This table gives 7 films that contain yttrium and their mean nearest-neighbour distance, ionisation energy and band gap. All values come from rev-vdW-DF2 calculations run in CP2K.

| crystal | crystal structure | film | mean nearest-neighbour distance (Å) | ionisation energy (eV) | band gap (eV) |
|---|---|---|---|---|---|
| YSc2In2N5(110) | C2/m | 9.4 Å | 2.1562 | 4.23 | 0.55 |
| LaYO3(11-20) | P3m1 | 5.7 Å | 2.2182 | 3.99 | 2.27 |
| Lu2YSc3In3N9(010) | – | 7 Å, Lu at the surface | 2.2805 | 4.23 | 1.05 |
| YSc3Al2In3N9(010) | – | 7 Å, Al at the surface | 2.1840 | 4.90 | 0.70 |
| YSc3Ga2In3N9(010) | – | 7 Å, Ga at the surface | 2.2244 | 4.88 | 0.28 |
| YScInN3(010) | – | 7 Å, Y at the surface | 2.2904 | 4.17 | 1.17 |
| YIn2N3(010) | Immm | 7.2 Å | 2.3452 | 4.37 | 0.20 |

The smallest mean nearest-neighbour distance is found for YSc2In2N5(110), with 2.1562 Å. The largest is found for YIn2N3(010), with 2.3452 Å. The mean nearest-neighbour distance does not follow the band gap in any clear way here.